For 7 crystals of space group C2/m, band gap on the k-point mesh and net spin moment per atom were calculated with PBE+U, using VASP. The table gives the results. A gap below 0.1 eV counts as zero. Unlike the other columns, the mean atomic mass needs no calculation. The formula fixes it.

| crystal | gap on the k-point mesh (eV) | mean atomic mass (u) | net moment per atom (μB) |
|---|---|---|---|
| K3CoO3 | 1.89 | 32.03 | 0.000 |
| Li2Fe2TeO6 | 1.89 | 31.74 | 0.000 |
| Zn4Fe3CoO8 | 0.85 | 38.50 | 0.062 |
| V4AuO10 | 0.40 | 37.38 | 0.067 |
| Ca2V3O8 | 1.51 | 27.77 | 0.231 |
| Mn5Co2BiO12 | 0.00 | 39.68 | 1.200 |
| Gd3FeCo | 0.00 | 117.31 | 4.137 |

As a rule, where the band gap on the k-point mesh is larger, the net spin moment per atom is smaller. The tendency does not always hold. For Ca2V3O8, the band gap on the k-point mesh is larger than for Zn4Fe3CoO8 (1.51 eV against 0.85 eV), and still its net spin moment per atom is larger (0.231 μB against 0.062 μB).